This table holds the calculated minimum direct gaps of 10 crystals of four elements. The calculations were done in FLEUR at the LDA level. For the geometry, we used structures that had already been relaxed with rev-vdW-DF2. The column with the mean atomic mass needs no calculation, since the formula alone determines it.

```
crystal	minimum direct gap (eV)	mean atomic mass (u)
GeBi3SbSe7 (P3m1)	0.2	115
GeBi3SbS7 (P3m1)	0.4	87
SnPb2TeSe2 (P3m1)	0.2	136
Cu2WSe2S2 (P2)	1.4	76
GeBi3SbTe7 (P3m1)	0.3	143
MgCdSn2O4 (Pm)	1.2	55
NbReW2S8 (Pmm2)	1.3	75
Y2GeSb2Te7 (P3m1)	0.6	116
GeBiSb3Te7 (P3m1)	0.1	128
SrPbPI (R3m)	1.5	113
```

- In most cases, the crystal with the higher mean atomic mass has the smaller minimum direct gap.
- SrPbPI and MgCdSn2O4 go against this tendency. With a mean atomic mass of 113 u, SrPbPI is above MgCdSn2O4 (55 u), while the minimum direct gap of SrPbPI, 1.5 eV, is larger than that of MgCdSn2O4, 1.2 eV.
- A further case that runs against the tendency: GeBi3SbTe7 has a higher mean atomic mass than GeBiSb3Te7 (143 u and 128 u), and still its minimum direct gap is larger, at 0.3 eV compared with 0.1 eV for GeBiSb3Te7.
- Going down the group in the series GeBi3SbS7 0.4 eV, GeBi3SbSe7 0.2 eV, GeBi3SbTe7 0.3 eV, the minimum direct gap does not change in one direction only.